This entry collects the elastic constant C12 and mean nearest-neighbour distance of 10 crystals that contain sulfur. All values come from r2SCAN+rVV10 calculations run in the unnamed plane-wave code.

| crystal | structure | C12 (GPa) | mean nearest-neighbour distance (Å) |
|---|---|---|---|
| CS2 | Pa-3 | 6 | 1.55 |
| MnGa2S4 | P-3m1 | 38 | 2.28 |
| TaCu3S4 | P-43m | 17 | 2.32 |
| ZnHgSeS | P3m1 | 51 | 2.41 |
| MoSeS | R3m | 54 | 2.45 |
| Cu2SeS | P-6m2 | 108 | 2.48 |
| In2S3 | R-3c | 77 | 2.56 |
| ZrSeS | P3m1 | 27 | 2.62 |
| SnSeS | P3m1 | 33 | 2.63 |
| GeSn2Se2S | P3m1 | 25 | 2.75 |

Of the crystals in the table, GeSn2Se2S has the largest mean nearest-neighbour distance, at 2.75 Å, and CS2 has the smallest, at 1.55 Å. Across these crystals, knowing the elastic constant C12 says little about the mean nearest-neighbour distance.